We start with 7 crystals of four elements. Their minimum direct gaps were calculated with G0W0@PBE in VASP, and the table shows the results. The structures themselves come from an earlier relaxation with r2SCAN, not from the method used for the properties. The mean atomic mass in the table is not a calculated result. It follows directly from the chemical formula.

```
crystal    structure  mean atomic mass (u)  minimum direct gap (eV)
CsPbBrCl2     P4/mmm                 98.18                    2.877
Ba2YNbO6       Fm-3m                 55.25                    4.507
TaSn2BiO6        R-3                 72.33                    2.779
Si2GeSnO8       Cmm2                 31.29                    4.810
YAl2GaO6          R3                 30.86                    6.289
GaCuSeS         Pmm2                 61.08                    0.672
MgScSe2I       I-4m2                 70.82                    3.243
```

Crystals with a higher mean atomic mass tend to have a smaller minimum direct gap, although the trend is not strict. One exception is worth pointing out: CsPbBrCl2 has a higher mean atomic mass than GaCuSeS (98.18 u against 61.08 u), but its minimum direct gap is larger, 2.877 eV compared with 0.672 eV. The mean minimum direct gap is 4.596 eV for the 4 crystals that contain oxygen and 2.264 eV for all other crystals in the table. Of all the crystals in the table, YAl2GaO6 has the largest minimum direct gap, at 6.289 eV, and GaCuSeS the smallest minimum direct gap, at 0.672 eV.